# Outward shift of the neighbours and maximum gap near the Fermi level of point defects in crystals that contain lithium

What follows are calculated outward shift of the neighbours and maximum gap near the Fermi level for 6 point defects in crystals that contain lithium. I did the calculations in the unnamed code at the r2SCAN+D3(BJ) level.

```json
[
  {"crystal": "NaLiNb2O6", "crystal structure": "R3", "defect": "Nb-on-Na antisite, cell of 40 atoms", "mean outward shift of neighbours (Å)": -0.173, "max. gap near the Fermi level (eV)": 2.582},
  {"crystal": "Li2In2SeS3", "crystal structure": "C2", "defect": "Se vacancy, cell of 47 atoms", "mean outward shift of neighbours (Å)": -0.137, "max. gap near the Fermi level (eV)": 2.594},
  {"crystal": "NaLiAl2Se4", "crystal structure": "C222_1", "defect": "Na vacancy, cell of 31 atoms", "mean outward shift of neighbours (Å)": -0.107, "max. gap near the Fermi level (eV)": 3.267},
  {"crystal": "NaLi3H4", "crystal structure": "Pm-3m", "defect": "Na vacancy, cell of 31 atoms", "mean outward shift of neighbours (Å)": -0.026, "max. gap near the Fermi level (eV)": 4.097},
  {"crystal": "LiTaO3", "crystal structure": "R3c", "defect": "O vacancy, cell of 39 atoms", "mean outward shift of neighbours (Å)": 0.018, "max. gap near the Fermi level (eV)": 3.202},
  {"crystal": "LiHO", "crystal structure": "P4/nmm", "defect": "Li vacancy, cell of 47 atoms", "mean outward shift of neighbours (Å)": 0.152, "max. gap near the Fermi level (eV)": 5.017}
]
```

I see a general trend: a larger outward shift of the neighbours usually comes with a larger maximum gap near the Fermi level. Compare the O vacancy in LiTaO3 with the Na vacancy in NaLiAl2Se4. The outward shift of the neighbours of the O vacancy in LiTaO3 is 0.018 Å, that of the Na vacancy in NaLiAl2Se4 −0.107 Å, but the maximum gap near the Fermi level of the O vacancy in LiTaO3, 3.202 eV, is smaller than that of the Na vacancy in NaLiAl2Se4, 3.267 eV. The Li vacancy in LiHO comes out on top in maximum gap near the Fermi level at 5.017 eV, while the Nb-on-Na antisite in NaLiNb2O6 sits at the bottom with 2.582 eV.